Here are 7 sheets that contain phosphorus with their mean nearest-neighbour distance and in-plane Young's modulus, calculated with PET-OMat-S+D3(BJ) using UPET 0.3.1.

| crystal | mean nearest-neighbour distance (Å) | in-plane Young's modulus (N/m) |
|---|---|---|
| Cd2AsPO6 | 1.791 | 50 |
| AlP | 2.266 | 55 |
| CdPO3 | 1.727 | 63 |
| Al3BP4 | 2.061 | 67 |
| AlBP2 | 1.967 | 80 |
| AlB3P4 | 1.915 | 94 |
| BP | 1.848 | 129 |

The largest mean nearest-neighbour distance belongs to AlP (2.266 Å), while CdPO3 has the smallest (1.727 Å). For these crystals, the in-plane Young's modulus does not follow the mean nearest-neighbour distance in any obvious way.